Table of mean nearest-neighbour distance, longitudinal speed of sound and density: crystals that contain cadmium

For 14 crystals that contain cadmium, the mean nearest-neighbour distance, longitudinal speed of sound and density below were computed with optB88-vdW using CP2K. The column of mean atomic mass is taken from the formula alone.

| crystal | mean atomic mass (u) | mean nearest-neighbour distance (Å) | longitudinal speed of sound (km/s) | density (g/cm³) |
|---|---|---|---|---|
| CaCdAu2 (Heusler) | 137 | 3.0329 | 2.95 | 10.56 |
| Ca3Tl2Cd (P-3m1) | 107 | 3.3317 | 3.09 | 6.14 |
| CdPbAs2 (I-42d) | 117 | 2.7178 | 3.21 | 6.20 |
| CdPb3Se4 (Pm-3m) | 131 | 3.0867 | 3.30 | 7.41 |
| Cd4TeSe3 (P-43m) | 102 | 2.7231 | 3.37 | 5.35 |
| CdPbSe2 (P4/mmm) | 119 | 3.0195 | 3.41 | 7.18 |
| CdSe (zinc blende) | 96 | 2.6906 | 3.48 | 5.30 |
| Cd4Te3S (Pm-3m) | 108 | 3.0138 | 3.58 | 6.56 |
| Cd3PbSe4 (Pm-3m) | 108 | 2.9524 | 3.63 | 6.94 |
| YCd (CsCl type) | 101 | 3.2439 | 3.89 | 6.36 |
| CdSe (rock salt) | 96 | 2.8832 | 3.90 | 6.63 |
| CdGeAs2 (I-42d) | 84 | 2.5489 | 4.03 | 5.19 |
| La2CdS4 (spinel) | 74 | 2.7212 | 4.34 | 4.19 |
| Ga2CdS4 (spinel) | 54 | 2.5063 | 4.90 | 4.30 |

Broadly, longitudinal speed of sound and mean atomic mass run opposite, so a higher longitudinal speed of sound usually means a lower mean atomic mass. Compare CdPbSe2 and Ca3Tl2Cd: the longitudinal speed of sound is 3.41 km/s against 3.09 km/s, so higher for CdPbSe2, but the mean atomic mass of CdPbSe2, 119 u, is higher than the 107 u of Ca3Tl2Cd.